This table records the band gaps calculated for 16 crystals of three elements. VASP 6.6.1 was used with mBJ throughout. Before these calculations, all structures had been relaxed with r2SCAN. No calculation was needed for the mean atomic mass, which followed from the formula.

```
crystal	band gap (eV)	mean atomic mass (u)
BAsO4 (P3_121)	6.5	25.0
LiGaO2 (I4_1/amd)	5.4	27.2
AlB2N3 (P3m1)	4.5	15.1
MnSO4 (Cmcm)	4.0	25.2
MgZnO2 (I4_1/amd)	3.7	30.4
YVO4 (I4_1/a)	3.6	34.0
CaGeO3 (Pnma)	3.6	32.1
Zr3Si3N8 (R3)	3.2	33.6
LiNbO3 (cubic perovskite)	2.5	29.6
Y3In4N7 (C2/m)	2.2	58.9
Zn2HgS3 (R3m)	1.9	71.3
ZnCdO2 (Pmc2_1)	1.8	52.4
Sn2SeS3 (Imm2)	1.5	68.8
Sc4AlN5 (Immm)	1.2	27.7
SrMoS4 (I4_1/a)	1.2	52.0
Ge2TeS (P4/mmm)	0.0	76.2
```

The calculated band gap was largest for BAsO4 (6.5 eV) and smallest for Ge2TeS (0.0 eV). In most cases, a higher mean atomic mass went with a smaller band gap. One counterexample was YVO4, whose mean atomic mass of 34.0 u was higher than that of Sc4AlN5, at 27.7 u. Its band gap, 3.6 eV, was nevertheless larger than the 1.2 eV found for Sc4AlN5. In the comparison of Zn2HgS3 with SrMoS4, the tendency was broken as well. The mean atomic mass of Zn2HgS3 was higher than that of SrMoS4 (71.3 u against 52.0 u), but its band gap was larger (1.9 eV against 1.2 eV). LiGaO2 and Sc4AlN5 had nearly the same mean atomic mass, 27.2 u and 27.7 u, but clearly different band gaps, 5.4 eV and 1.2 eV.